Results for crystals of space group Pnma: mean nearest-neighbour distance, effective hole mass and band gap

For this sheet I ran r2SCAN+D3(BJ) calculations in VASP on 12 crystals of space group Pnma. The table gives the resulting mean nearest-neighbour distance, effective hole mass and band gap.

| crystal | mean nearest-neighbour distance (Å) | hole mass (mₑ) | band gap (eV) |
|---|---|---|---|
| CO2 | 1.1674 | 3.58 | 7.26 |
| AsPO4 | 1.5760 | 3.46 | 5.42 |
| CS2 | 1.5478 | 1.58 | 3.09 |
| BiIO | 2.5077 | 0.79 | 2.40 |
| HgS | 2.3745 | 0.77 | 1.74 |
| Sb2S3 | 2.5064 | 0.64 | 1.47 |
| HgO | 2.0566 | 1.26 | 1.37 |
| HgSe | 2.5028 | 0.64 | 1.19 |
| In2SeS | 2.5562 | 0.30 | 1.09 |
| Sb2Se3 | 2.6469 | 0.54 | 1.08 |
| As2Se3 | 2.4245 | 0.77 | 0.88 |
| Te2C | 1.9073 | 0.62 | 0.88 |

When I follow one element down its group, the band gap does not move consistently up or down: HgO 1.37 eV, HgS 1.74 eV, HgSe 1.19 eV. Crystals with a larger band gap mostly have a larger effective hole mass as well. I note an exception in In2SeS and As2Se3: In2SeS has the larger band gap (1.09 eV, against 0.88 eV for As2Se3), while its effective hole mass of 0.30 mₑ is smaller than the 0.77 mₑ of As2Se3. Split into two groups, the table gives a mean band gap of 4.11 eV for the 4 crystals that contain oxygen and 1.43 eV for all others.